The following table contains the band gaps of 10 crystals of space group P-4m2 that contain tellurium. None of the values are measured. They were obtained from calculations with LDA in GPAW. All structures had first been relaxed using PBEsol, and these calculations start from the relaxed geometries. The mean atomic mass is not a result of the calculations. It follows directly from the chemical formula.

| crystal | band gap (eV) | mean atomic mass (u) |
|---|---|---|
| CdHg3Te4 | 0.00 | 153.1 |
| Be2TeSe | 3.26 | 56.1 |
| ZnCd2HgTe4 | 0.21 | 125.1 |
| HgCdTe2 | 0.00 | 142.1 |
| ZnCdTe2 | 0.74 | 108.2 |
| Cd4Te3Se | 0.41 | 113.9 |
| HgZnTe2 | 0.00 | 130.3 |
| Zn2TeSe | 0.81 | 84.3 |
| Zr2FeBiTe2 | 0.00 | 117.1 |
| CrCuTe2 | 0.00 | 92.7 |

The 3 crystals that contain selenium have a mean band gap of 1.49 eV, compared with 0.14 eV for the others. Crystals with a larger band gap tend to have a lower mean atomic mass, although the relation is not strict. Not every pair follows this rule. With 0.21 eV against 0.00 eV, ZnCd2HgTe4 has a larger band gap than CrCuTe2, but its mean atomic mass is higher: 125.1 u compared with 92.7 u.